**Crystals that contain tin: formation energy and mean nearest-neighbour distance**

The formation energy and mean nearest-neighbour distance given here for 11 crystals that contain tin are calculated values, obtained with MACE-MPA-0 in MACE.

```
crystal,structure,formation energy (eV/atom),mean nearest-neighbour distance (Å)
HgSnPb2Te4,P2/m,-0.29,3.16
Li8Cd4PdSn3,Pm-3m,-0.34,2.80
MnSnSe3,R3,-0.39,2.67
ZnCo2Sn,P4/mmm,0.04,2.59
SiGe4Sn,P2_1,0.03,2.47
Co2NiSn2S2,C2/m,-0.36,2.32
Ca2SnO4,Pbam,-2.64,2.18
ZrTiSnPb3O9,Cm,-2.20,2.07
SnSiO3,cubic perovskite,-1.82,2.02
HfGeSn2O8,P2/m,-2.24,2.01
TiSnO4,Pmma,-2.28,1.86
```

A general tendency is observed for the mean nearest-neighbour distance and the formation energy to rise together. One departure is seen for HgSnPb2Te4, whose mean nearest-neighbour distance of 3.16 Å is larger than the 2.59 Å of ZnCo2Sn, while its formation energy of -0.29 eV/atom is lower than the 0.04 eV/atom of ZnCo2Sn.